Maximum zone-centre phonon frequency without LO shift and density of crystals that contain iodine

In this section I turn to 11 crystals that contain iodine. Their maximum zone-centre phonon frequency without LO shift and density, as listed below, come from calculations with PET-OMAD-S+D3(BJ) that I carried out in UPET 0.3.1. The column of mean atomic masses stands apart from the others: its values follow from the composition alone.

```
crystal    structure  max. phonon at Γ, no LO shift (cm⁻¹)  density (g/cm³)  mean atomic mass (u)
Zn2IN           P3m1                                 633.5              6.1                    68
Cs2SnPbI6     Pmc2_1                                 134.9              5.7                   135
Cd2PI           P3m1                                 321.1              5.4                    96
HfI2F2          Cmmm                                 445.4              5.3                    94
Rb2LuAgI6      Fm-3m                                 146.8              5.2                   122
CsPbIBr2        Amm2                                 166.0              5.0                   125
SrPbAsI         Pmm2                                 187.6              4.8                   124
Na2LuAgI6      Fm-3m                                 150.5              4.8                   109
SrPbPI          Pmm2                                 283.4              4.5                   113
MgCdPI          P3m1                                 399.1              4.2                    74
Sr2IBr3        P-6m2                                 188.0              3.3                    90
```

- The maximum zone-centre phonon frequency without LO shift ranges from 134.9 cm⁻¹ for Cs2SnPbI6 to 633.5 cm⁻¹ for Zn2IN.
- A higher mean atomic mass goes, in most cases, with a lower maximum zone-centre phonon frequency without LO shift.
- A counterexample: Cd2PI (mean atomic mass 96 u, maximum zone-centre phonon frequency without LO shift 321.1 cm⁻¹) and Sr2IBr3 (mean atomic mass 90 u, maximum zone-centre phonon frequency without LO shift 188.0 cm⁻¹). The mean atomic mass of Cd2PI is higher, yet its maximum zone-centre phonon frequency without LO shift is higher.
- CsPbIBr2 and Rb2LuAgI6 also run against the tendency: the mean atomic mass is 125 u for CsPbIBr2 and 122 u for Rb2LuAgI6, yet the maximum zone-centre phonon frequency without LO shift is 166.0 cm⁻¹ for CsPbIBr2 and 146.8 cm⁻¹ for Rb2LuAgI6, so the maximum zone-centre phonon frequency without LO shift of CsPbIBr2 is higher.